Formation energy and longitudinal speed of sound of crystals of space group C222 that contain silicon

Below are 10 crystals of space group C222 that contain silicon with their formation energy and longitudinal speed of sound, calculated with MACE-MPA-0 using MACE.

<table>
<tr><th>crystal</th><th>formation energy (eV/atom)</th><th>longitudinal speed of sound (km/s)</th></tr>
<tr><td>Ti2TaSi4Ge2</td><td>-0.4453</td><td>7.1</td></tr>
<tr><td>ZrTa2Si6</td><td>-0.4765</td><td>7.1</td></tr>
<tr><td>ZrHfCo2Ni2Si4</td><td>-0.7827</td><td>6.2</td></tr>
<tr><td>Si3Sn9O16</td><td>-1.8548</td><td>4.2</td></tr>
<tr><td>WMo2Si6</td><td>-0.4147</td><td>8.4</td></tr>
<tr><td>Ti2VSi4Ge2</td><td>-0.4569</td><td>7.6</td></tr>
<tr><td>Ta2WMoSi8</td><td>-0.4038</td><td>7.3</td></tr>
<tr><td>Hf2CoPd3Si4</td><td>-0.7241</td><td>5.3</td></tr>
<tr><td>Ti2NbSi4Ge2</td><td>-0.4895</td><td>7.7</td></tr>
<tr><td>Hf2CoNi3Si4</td><td>-0.7662</td><td>5.7</td></tr>
</table>

As a rule, a higher longitudinal speed of sound comes with a higher formation energy here, with some exceptions. The tendency does not hold for Ti2NbSi4Ge2 and Ti2TaSi4Ge2. With 7.7 km/s, Ti2NbSi4Ge2 has a higher longitudinal speed of sound than Ti2TaSi4Ge2 (7.1 km/s), while its formation energy, -0.4895 eV/atom, is lower than that of Ti2TaSi4Ge2 (-0.4453 eV/atom). ZrHfCo2Ni2Si4 and Hf2CoPd3Si4 break the pattern too. With 6.2 km/s, ZrHfCo2Ni2Si4 has the higher longitudinal speed of sound of the two, while Hf2CoPd3Si4 has 5.3 km/s. Even so, ZrHfCo2Ni2Si4 has the lower formation energy: -0.7827 eV/atom, compared with -0.7241 eV/atom for Hf2CoPd3Si4. The range of formation energy runs from -1.8548 eV/atom for Si3Sn9O16 up to -0.4038 eV/atom for Ta2WMoSi8. The formation energy has no steady trend down the group: Ti2VSi4Ge2 -0.4569 eV/atom, Ti2NbSi4Ge2 -0.4895 eV/atom, Ti2TaSi4Ge2 -0.4453 eV/atom.